Calculations with PBE+U in VASP 6.6.1 supply the band gap on the k-point mesh and volume per atom of 12 crystals of space group P-4m2, and these values make up the table below. A gap below 0.1 eV counts as zero. Whether each of these crystals can be made is not settled by calculations of this kind. Some of them exist only on paper.

| crystal | gap on the k-point mesh (eV) | volume per atom (Å³) |
|---|---|---|
| CoNi9Cu2O16 | 0.0 | 10.1 |
| Li3V8ZnO16 | 0.0 | 10.8 |
| Cr8Fe3CoO16 | 2.2 | 11.1 |
| Mn8ZnCo3O16 | 0.0 | 11.1 |
| MgV8Fe3O16 | 1.1 | 11.4 |
| CsMn4O5F | 0.0 | 13.5 |
| KNa3Cr2F12 | 1.8 | 14.3 |
| CsNa3V2F12 | 2.1 | 16.0 |
| CsRb3Cr2F12 | 1.9 | 19.3 |
| Eu2Ga7Ag | 0.0 | 21.4 |
| Eu2Zr2Si3Sb5 | 0.0 | 24.6 |
| Eu4Au7Sn9 | 0.0 | 26.3 |

The volume per atom ranges from 10.1 Å³ for CoNi9Cu2O16 to 26.3 Å³ for Eu4Au7Sn9. For these crystals, knowing the volume per atom tells us little about the band gap on the k-point mesh. For the 3 crystals that contain europium, the mean volume per atom amounts to 24.1 Å³, compared with 13.1 Å³ for the remainder of the table.